The following table gives calculated Young's modulus, mean nearest-neighbour distance and bulk modulus for 21 crystals of space group Fmmm. The calculations used PET-OMat-S and were carried out in UPET 0.3.1.

<table>
<tr><th>crystal</th><th>Young's modulus (GPa)</th><th>mean nearest-neighbour distance (Å)</th><th>bulk modulus (GPa)</th></tr>
<tr><td>MgAl3B8</td><td>293.00</td><td>1.95</td><td>182</td></tr>
<tr><td>CoNiB</td><td>290.67</td><td>2.12</td><td>260</td></tr>
<tr><td>CrFeB</td><td>369.13</td><td>2.15</td><td>223</td></tr>
<tr><td>ScAlIn2N4</td><td>267.58</td><td>2.19</td><td>176</td></tr>
<tr><td>Sc2AlInN4</td><td>302.93</td><td>2.19</td><td>197</td></tr>
<tr><td>YSc2AlN4</td><td>318.74</td><td>2.23</td><td>186</td></tr>
<tr><td>HfNbC2</td><td>425.84</td><td>2.27</td><td>257</td></tr>
<tr><td>Pd3PtS4</td><td>66.08</td><td>2.34</td><td>99</td></tr>
<tr><td>Co7Pd</td><td>220.60</td><td>2.46</td><td>177</td></tr>
<tr><td>Co7Rh</td><td>221.65</td><td>2.47</td><td>163</td></tr>
<tr><td>Mn7FeNi8</td><td>117.03</td><td>2.50</td><td>159</td></tr>
<tr><td>W2MoSi6</td><td>379.00</td><td>2.61</td><td>211</td></tr>
<tr><td>Fe2Pd</td><td>57.77</td><td>2.61</td><td>150</td></tr>
<tr><td>Mn2Fe3Pd7</td><td>140.04</td><td>2.68</td><td>135</td></tr>
<tr><td>CoNi3Au2Sn2</td><td>135.36</td><td>2.70</td><td>147</td></tr>
<tr><td>Ta2NbAl9</td><td>220.30</td><td>2.73</td><td>128</td></tr>
<tr><td>Ti2W5</td><td>209.90</td><td>2.75</td><td>224</td></tr>
<tr><td>NbW6</td><td>317.01</td><td>2.75</td><td>275</td></tr>
<tr><td>Rb2Pt3Se4</td><td>14.59</td><td>2.79</td><td>19</td></tr>
<tr><td>Al5GaIn2</td><td>27.18</td><td>2.88</td><td>48</td></tr>
<tr><td>Pb4Te2SeS</td><td>52.32</td><td>3.11</td><td>43</td></tr>
</table>

Of the crystals listed, HfNbC2 has the highest Young's modulus (425.84 GPa) and Rb2Pt3Se4 has the lowest Young's modulus (14.59 GPa). The table shows a positive tendency between Young's modulus and bulk modulus. A higher Young's modulus mostly comes with a higher bulk modulus. A counterexample: MgAl3B8 (Young's modulus 293.00 GPa, bulk modulus 182 GPa) and Ti2W5 (Young's modulus 209.90 GPa, bulk modulus 224 GPa). The Young's modulus of MgAl3B8 is higher, yet its bulk modulus is lower. YSc2AlN4 and CoNiB are a further exception. The Young's modulus is higher for YSc2AlN4 (318.74 GPa) than for CoNiB (290.67 GPa), but the bulk modulus does not follow, since 186 GPa for YSc2AlN4 is lower than 260 GPa for CoNiB. Group the rows into the 3 crystals that contain niobium and the rest. The first group has a mean Young's modulus of 321.05 GPa, the second a mean of 193.53 GPa.